For 20 crystals that contain cobalt, we calculated mean nearest-neighbour distance and maximum atomic spin moment with PBEsol, using GPAW 26.7.0. The results are given in the following table.

| crystal | structure | mean nearest-neighbour distance (Å) | max. spin moment of an atom (μB) |
|---|---|---|---|
| MnFeCo3Pd3 | P2/m | 2.563 | 3.3 |
| Fe9CoPd2 | P4/mmm | 2.483 | 2.8 |
| FeCo2Pt | Pmm2 | 2.515 | 2.7 |
| FeCo | Cmmm | 2.420 | 2.6 |
| Nb2CoO6 | P4_2/mnm | 1.984 | 2.5 |
| In2Fe4Co | R-3m | 2.460 | 2.4 |
| MnFe2Co | Cmmm | 2.416 | 2.3 |
| CoNi2O3 | P-3m1 | 2.063 | 2.3 |
| FeCo | P3m1 | 2.456 | 2.2 |
| CoPd | Pmma | 2.568 | 1.9 |
| Co2PdPt | P2_1/m | 2.543 | 1.9 |
| Co2PdPt | Pmmm | 2.622 | 1.9 |
| GaCo2Re | Heusler | 2.522 | 1.3 |
| Co3NiH4 | Pm-3m | 1.832 | 1.0 |
| TiTaAl3Co | Amm2 | 2.626 | 0.6 |
| CoWGe | P-62m | 2.402 | 0.6 |
| Ta4Co7Ge6 | Im-3m | 2.463 | 0.6 |
| Al3Co | P-3m1 | 2.520 | 0.5 |
| Ti2CoMo | P4/mmm | 2.616 | 0.3 |
| Al3Co2Ir | P4/mmm | 2.486 | 0.1 |

Comparing the maximum atomic spin moment with the mean nearest-neighbour distance across the table reveals no consistent pattern. Among these crystals, TiTaAl3Co has the largest mean nearest-neighbour distance (2.626 Å), while Co3NiH4 has the smallest (1.832 Å).